**Films that contain silicon: ionisation energy, mean nearest-neighbour distance, band gap and electron affinity**

The table below lists the ionisation energy, mean nearest-neighbour distance, band gap and electron affinity of 13 films that contain silicon. All values were calculated with HSE06 in the unnamed code.

\begin{tabular}{lrrrrrr}
\hline
crystal & crystal structure & film & ionisation energy (eV) & mean nearest-neighbour distance (Å) & band gap (eV) & electron affinity (eV) \\
\hline
SiO2(100) & rutile & 8.4 Å & 10.0 & 1.72 & 6.807 & 3.165 \\
ZnSiO3(11-20) & R-3 & 7.1 Å & 8.1 & 1.75 & 4.704 & 3.379 \\
MgSiO3(110) & Cmcm & 10.3 Å & 7.1 & 1.80 & 5.138 & 1.961 \\
CdSiN2(010) & Pna2\_1 & 16.7 Å & 6.2 & 1.85 & 2.682 & 3.514 \\
Cu2SiS3(100) & Cmc2\_1 & 5.4 Å & 6.0 & 2.16 & 2.724 & 3.250 \\
CdAg2SiS4(100) & I-42m & 11.0 Å & 6.7 & 2.25 & 2.009 & 4.714 \\
AlSiP3(001) & Pnma & 6.1 Å & 5.6 & 2.26 & 1.868 & 3.739 \\
SrCu2SiS4(100) & I-42m & 6.1 Å & 5.7 & 2.29 & 2.547 & 3.167 \\
CdSiP2(110) & I-42d & 14.0 Å & 5.9 & 2.31 & 1.815 & 4.117 \\
Cd2SiSnP4(100) & I-4 & 14.4 Å & 5.3 & 2.36 & 1.556 & 3.761 \\
Ag2SiSe3(100) & Cmc2\_1 & 6.0 Å & 6.0 & 2.37 & 2.439 & 3.555 \\
Ag2SiTe3(010) & Cmc2\_1 & 11.4 Å & 5.5 & 2.57 & 1.502 & 4.012 \\
Sr3SiO(001) & Pnma & 3.5 Å & 2.7 & 2.57 & 0.444 & 2.213 \\
\hline
\end{tabular}

The band gap ranges from 0.444 eV for Sr3SiO(001) to 6.807 eV for SiO2(100). Crystals with a larger band gap tend to have a smaller mean nearest-neighbour distance. SrCu2SiS4(100) and CdAg2SiS4(100) run against this tendency. SrCu2SiS4(100) has the larger band gap (2.547 eV against 2.009 eV), yet its mean nearest-neighbour distance is larger (2.29 Å against 2.25 Å). Averaged over the 4 crystals that contain oxygen, the band gap is 4.273 eV. The remaining crystals average 2.127 eV.